**Summary: Poisson's ratio and volume per atom of crystals of space group P-62m**

The table lists the Poisson's ratio and volume per atom of 14 crystals of space group P-62m, which I calculated with PET-MAD-S 1.6 in UPET. Only the mean atomic mass is not a calculated quantity here, since it follows from the formula.

```
crystal     Poisson's ratio  mean atomic mass (u)  volume per atom (Å³)
ScTi5                0.3793                  47.4                  18.6
Ga2InAu3C3           0.3723                  97.9                  16.1
YMgAg                0.3655                  73.7                  23.3
LaGaPt               0.3515                 134.6                  22.0
K4GeCS6              0.3453                  36.1                  28.1
Ga2InHg3C3           0.3199                  99.1                  17.8
Rb5CuSe3             0.2933                  80.9                  40.1
Li5Zn                0.2896                  16.7                  17.5
Mg5Cd                0.2834                  39.0                  21.9
Ca3Ag3AsP2           0.2479                  64.5                  20.4
YAgSi                0.2442                  75.0                  20.1
Ca3Ag3As2P           0.2433                  69.4                  20.9
LiZn5                0.2429                  55.6                  13.8
CaCuAs               0.2411                  59.5                  18.9
```

I find no clear link between the mean atomic mass and the Poisson's ratio in this set. For YMgAg the mean atomic mass is 73.7 u and the Poisson's ratio 0.3655. For YAgSi the mean atomic mass is similar at 75.0 u, but the Poisson's ratio is clearly different at 0.2442. ScTi5 has the highest Poisson's ratio in the table (0.3793), and CaCuAs has the lowest Poisson's ratio (0.2411).

I cannot tell from calculations of this kind whether all of these crystals can be made, and some exist only on paper.